We calculated density, volume per atom and net spin moment per atom for 7 crystals of two elements with optB88-vdW, using SIESTA 5.4.2, and put the results in the table below. Just to be clear, the mean atomic mass comes from the formula, not from the calculations.

```
crystal   structure  density (g/cm³)  volume per atom (Å³)  net moment per atom (μB)  mean atomic mass (u)
FePt3    Cu3Au type           17.658                 15.07                       1.0                   160
VBr3            R-3            4.539                 26.58                       0.5                    73
FeCo3    Cu3Au type            8.748                 11.04                       1.8                    58
FeNi         P4/mmm            8.508                 11.18                       1.6                    57
AlCo3    Cu3Au type            7.405                 11.42                       0.9                    51
CrCl2          Pnn2            3.085                 22.05                       0.0                    41
FeO        P4_2/mmc            5.881                 10.14                       1.1                    36
```

The range of volume per atom runs from 10.14 Å³ for FeO up to 26.58 Å³ for VBr3. Net spin moment per atom and volume per atom mostly pull in opposite directions in this table. FePt3 and AlCo3 don't follow the trend. The net spin moment per atom of FePt3 is 1.0 μB, that of AlCo3 0.9 μB, yet FePt3 has the larger volume per atom: 15.07 Å³ against 11.42 Å³. The 4 crystals that contain iron have a mean volume per atom of 11.86 Å³, the rest 20.02 Å³.